Calculations with WC in GPAW gave the ionisation energy and band gap of the 17 films with (010) faces in this table. The geometries come from an earlier relaxation with another method, PBEsol.

| crystal | crystal structure | film | ionisation energy (eV) | band gap (eV) |
|---|---|---|---|---|
| Al2GaIn2P5(010) | Cm | 6.0 Å | 5.4 | 0.56 |
| Sb4Te3Se3(010) | C2/m | 4.2 Å | 4.9 | 1.32 |
| YGa2InN4(010) | – | 12 Å, Y at the surface | 3.0 | 0.76 |
| Si5Sn(010) | Imm2 | 11.9 Å, H-capped | 4.2 | 0.59 |
| SnS(010) | Pnma | 8.0 Å | 5.1 | 1.06 |
| HfTiSe4(010) | Pc | 6.5 Å | 6.0 | 1.02 |
| GaIn2P3(010) | Imm2 | 6.1 Å | 5.0 | 0.52 |
| HfO2(010) | P2_1/c | 10.3 Å | 3.6 | 1.92 |
| GeSnO4(010) | Cmmm | 13.1 Å | 7.4 | 0.85 |
| TiO2(010) | Pbca | 13.8 Å | 7.8 | 2.17 |
| GaInN2(010) | – | 12 Å, In at the surface | 5.2 | 0.56 |
| Ga3InSbAs3(010) | Cm | 8.3 Å | 4.9 | 0.92 |
| Si2GeN4(010) | P2_1/m | 4.4 Å | 5.8 | 0.68 |
| Al2GaP3(010) | Imm2 | 5.8 Å | 5.5 | 0.48 |
| NaLiAl2O4(010) | C2/m | 7.1 Å | 5.3 | 3.18 |
| Si7C(010) | Cm | 3.6 Å | 5.1 | 0.70 |
| Mg2ZnHg2Te5(010) | Cm | 6.8 Å | 5.2 | 1.49 |

NaLiAl2O4(010) has the largest band gap in the table, 3.18 eV. Al2GaP3(010) has the smallest band gap, 0.48 eV. The ionisation energy gives no clear guide to the band gap here. For the 4 crystals that contain oxygen, the mean band gap is 2.03 eV. For the rest it is 0.82 eV. With almost equal ionisation energy, 5.3 eV for NaLiAl2O4(010) and 5.2 eV for Mg2ZnHg2Te5(010), the two still differ clearly in band gap, 3.18 eV against 1.49 eV.